The following table presents the effective hole mass and band gap of 9 crystals that contain selenium, as calculated with r2SCAN+D3(BJ)-ATM using the unnamed plane-wave code. Structural relaxation preceded these calculations and was performed with PBE+D3(BJ).

```
crystal          hole mass (mₑ)  band gap (eV)
ScSbTeSe2 (R3m)            0.45            0.7
Hf3Se5S (Cm)               0.34            0.7
Mo4TeSe4S3 (Cm)            0.92            0.7
Mo3Se2S4 (Cm)              0.73            0.8
WMo3Se3S5 (Cm)             0.74            0.8
NbSe2Br2 (C2/m)            1.71            0.9
GaInSe2 (Pm)               0.22            0.9
Sn3Se2S4 (P-1)             0.72            1.1
Ga8Se5S3 (P3m1)            0.34            1.3
```

The effective hole mass ranges from 0.22 mₑ for GaInSe2 to 1.71 mₑ for NbSe2Br2. The values given here reveal no systematic dependence of the effective hole mass on the band gap.